The densities of states near the Fermi level in this table come from PBE calculations in Elk and cover 9 crystals that contain strontium. All structures come from an earlier relaxation with PBEsol. The mean atomic mass needs no calculation and follows directly from each formula.

<table>
<tr><th>crystal</th><th>DOS within 0.2 eV of the Fermi level (states/eV per atom)</th><th>mean atomic mass (u)</th></tr>
<tr><td>SrAl2Si2 (P-3m1)</td><td>0.14</td><td>40</td></tr>
<tr><td>SrSi2 (CdI2 type)</td><td>0.23</td><td>48</td></tr>
<tr><td>SrSi (Cmcm)</td><td>0.37</td><td>58</td></tr>
<tr><td>SrAl4 (I4/mmm)</td><td>0.25</td><td>39</td></tr>
<tr><td>SrHg (CsCl type)</td><td>0.62</td><td>144</td></tr>
<tr><td>SrPt2 (cubic Laves)</td><td>0.67</td><td>159</td></tr>
<tr><td>SrNiAgAs2 (I-4m2)</td><td>0.37</td><td>81</td></tr>
<tr><td>SrCd (CsCl type)</td><td>0.69</td><td>100</td></tr>
<tr><td>SrGa2 (P6/mmm)</td><td>0.44</td><td>76</td></tr>
</table>

Of all entries, SrCd has the highest density of states near the Fermi level, at 0.69 states/eV per atom, and SrAl2Si2 has the lowest, at 0.14 states/eV per atom. Where the density of states near the Fermi level is higher, the mean atomic mass is usually higher too. One case against the trend: for SrAl4 the density of states near the Fermi level is 0.25 states/eV per atom and the mean atomic mass is 39 u, for SrAl2Si2 the density of states near the Fermi level is 0.14 states/eV per atom and the mean atomic mass is 40 u. The higher density of states near the Fermi level here comes with the lower mean atomic mass. Averaged over the 3 crystals that contain silicon, the density of states near the Fermi level is 0.25 states/eV per atom, against 0.51 states/eV per atom for the rest.